## Crystals of the CsCl type: elastic constant C44 and density of states near the Fermi level

This table contains calculated values of elastic constant C44 and density of states near the Fermi level for 17 crystals of the CsCl type. The calculations used r2SCAN and were carried out in the unnamed code.

| crystal | C44 (GPa) | DOS within 0.2 eV of the Fermi level (states/eV per atom) |
|---|---|---|
| LaZn | 36.9 | 1.011 |
| LiLu | 29.6 | 0.894 |
| LaAg | 22.1 | 0.850 |
| ScRu | 43.6 | 0.791 |
| TiCo | 91.7 | 0.597 |
| MnPd | 79.7 | 0.473 |
| LuAu | 46.3 | 0.455 |
| GaNi | 97.7 | 0.410 |
| MnAu | 66.8 | 0.409 |
| CdPd | 69.4 | 0.381 |
| ScAl | 99.1 | 0.370 |
| AlCo | 163.1 | 0.344 |
| InPd | 55.5 | 0.310 |
| MgAg | 54.4 | 0.269 |
| CdAg | 52.3 | 0.245 |
| CdAu | 42.9 | 0.235 |
| LiAu | 42.1 | 0.220 |

Elastic constant C44 ranges from 22.1 GPa for LaAg to 163.1 GPa for AlCo. From these data, no systematic connection between density of states near the Fermi level and elastic constant C44 can be stated.